The table below lists the Debye temperature, elastic constant C44, Young's modulus and Fermi velocity of 6 crystals that contain zinc, all calculated with PBEsol in VASP.

| crystal | structure | elastic Debye temperature (K) | C44 (GPa) | Young's modulus (GPa) | mean Fermi velocity (×10⁵ m/s) |
|---|---|---|---|---|---|
| NbZn | P4/mmm | 385 | 130.88 | 184.43 | 6.1 |
| ZrZnCu2 | Heusler | 327 | 64.54 | 124.78 | 5.6 |
| Ac2ZnGe | Heusler | 175 | 26.81 | 58.36 | 3.8 |
| ZnAlAu | half-Heusler | 179 | 22.69 | 48.83 | 12.0 |
| BaZn | CsCl type | 195 | 21.55 | 44.77 | 6.4 |
| ZnPd2Bi | Heusler | 126 | 9.83 | 31.24 | 7.9 |

The Young's modulus is highest for NbZn, at 184.43 GPa, and lowest for ZnPd2Bi, at 31.24 GPa. Sorting the table by Young's modulus gives the same sequence of crystals as sorting it by elastic constant C44, with no exceptions.